## Band gap, density and mean nearest-neighbour distance of crystals of space group I-4: calculated values

We calculated the band gap, density and mean nearest-neighbour distance of 14 crystals of space group I-4 using r2SCAN as implemented in VASP. The table below collects the values.

| crystal | band gap (eV) | density (g/cm³) | mean nearest-neighbour distance (Å) |
|---|---|---|---|
| Ga4InSb4P | 0.5 | 5.42 | 2.5430 |
| Pd3As | 0.0 | 10.65 | 2.4957 |
| GaInHgSe4 | 1.2 | 6.04 | 2.4889 |
| ScInAg2S4 | 1.9 | 4.29 | 2.4848 |
| AlGaCdSe4 | 2.2 | 4.78 | 2.4406 |
| Zn2SiSnAs4 | 1.0 | 5.14 | 2.4259 |
| ZnCu2GeS4 | 1.0 | 4.41 | 2.2728 |
| AlGaIn2N4 | 1.4 | 6.09 | 1.9702 |
| ZrHfNbAlO8 | 3.4 | 6.80 | 1.8906 |
| Hf2NbAlO8 | 3.4 | 8.03 | 1.8879 |
| HfGe5N8 | 1.9 | 6.47 | 1.8564 |
| ZrSiGePbO8 | 1.7 | 6.88 | 1.7960 |
| AlSbO4 | 3.8 | 3.09 | 1.7681 |
| TiSiO4 | 4.6 | 1.89 | 1.6491 |

Where the mean nearest-neighbour distance was larger, the band gap was usually smaller. A counterexample came from ScInAg2S4 and ZnCu2GeS4: with 2.4848 Å the mean nearest-neighbour distance of ScInAg2S4 was larger than the 2.2728 Å of ZnCu2GeS4, but its band gap of 1.9 eV was larger than 1.0 eV. Although the mean nearest-neighbour distance of ZrSiGePbO8 (1.7960 Å) was close to that of AlSbO4 (1.7681 Å), their band gaps differed markedly, at 1.7 eV and 3.8 eV.

The calculations left open whether all of these crystals could be made. A few existed only as predictions on paper.